## Computed density, volume per atom and minimum direct gap for crystals of three elements

Table 1 lists the density, volume per atom and minimum direct gap of 13 crystals of three elements. I calculated all values with WC in GPAW 26.7.0.

```
crystal                     density (g/cm³)  volume per atom (Å³)  minimum direct gap (eV)
Mg6SeS5 (P3m1)                        2.305                 23.12                    2.631
CsAlS2 (Fd-3m)                        2.862                 32.50                    1.842
MgCd2S3 (P3m1)                        3.990                 23.95                    1.465
CsCdCl3 (cubic perovskite)            4.157                 28.09                    2.270
Ga2TeS2 (I4_1md)                      4.329                 25.41                    2.081
Sc2SeO2 (I4/mmm)                      4.625                 14.42                    2.024
SrIF (P4/nmm)                         4.968                 26.02                    4.326
In3AsP2 (I-4m2)                       5.088                 26.18                    0.208
Sc5InN6 (P2/m)                        5.152                 11.38                    0.468
W3MoO12 (I4mm)                        6.257                 13.92                    0.345
La2SeO2 (P-3m1)                       6.391                 20.20                    2.474
HfSnO4 (P-4m2)                        8.913                 11.22                    2.026
TaAlFe2 (Heusler)                    10.501                 12.64                    0.299
```

The density and the volume per atom broadly run against each other in this table. A higher density usually comes with a smaller volume per atom. This does not hold for In3AsP2 and Mg6SeS5. Although In3AsP2 has the higher density (5.088 g/cm³ against 2.305 g/cm³), its volume per atom (26.18 Å³) is larger than that of Mg6SeS5 (23.12 Å³).

The higher density of In3AsP2 compared with Mg6SeS5, despite its larger volume per atom, follows from its mean atomic mass: 80.22 u for In3AsP2 against 32.09 u for Mg6SeS5. At 32.50 Å³, the volume per atom of CsAlS2 is the largest in the table. The smallest volume per atom, 11.22 Å³, belongs to HfSnO4.